## Point defects in crystals that contain gallium and their calculated gap between filled and empty levels, maximum shift of a host atom and defect formation energy

For 10 point defects in crystals that contain gallium, the gap between filled and empty levels, maximum shift of a host atom and defect formation energy listed in the table are results of calculations carried out with Quantum ESPRESSO 7.5 at the PBEsol level.

```
crystal,crystal structure,defect,gap between filled and empty levels (eV),max. shift of a host atom (Å),defect formation energy (eV)
Ga2InN3,P3m1,"Ga-on-N antisite (site 1 of 6), cell of 36 atoms",0.00,0.4,5.53
SrLaGaO4,I4mm,"Ga vacancy, cell of 34 atoms",0.00,0.2,8.50
LaGaO3,R-3c,"La vacancy, cell of 29 atoms",0.00,0.2,12.79
GaAlP2,R3m,"Ga vacancy, +4.5% biaxial strain in the (0001) plane, cell of 27 atoms",0.00,0.2,4.61
AlGaAsP,Pmm2,"As interstitial, cell of 33 atoms",0.00,1.3,3.40
GaInN2,P-4m2,"Ga vacancy, cell of 31 atoms",0.03,0.3,7.39
Sc2AlGa2N5,R-3m,"Sc-on-Al antisite, cell of 40 atoms",0.94,0.1,-1.14
InGaZnO4,Imma,"O interstitial, cell of 29 atoms",1.25,0.8,1.72
AlGaIn2O6,Cm,"Al-on-In antisite (7-fold site), cell of 30 atoms",1.73,0.3,-3.27
ScGa2InO6,R3,"Sc-on-In antisite, cell of 40 atoms",3.14,0.1,-4.90
```

The data suggest that the defect formation energy is generally lower in crystals whose gap between filled and empty levels is larger. One pair that goes against it is the Ga vacancy in GaInN2 and the As interstitial in AlGaAsP. Although the Ga vacancy in GaInN2 has the larger gap between filled and empty levels, 0.03 eV compared with 0.00 eV, its defect formation energy of 7.39 eV is higher than the 3.40 eV of the As interstitial in AlGaAsP. All defects considered here are neutral, with energies given for atoms exchanged with the pure elements.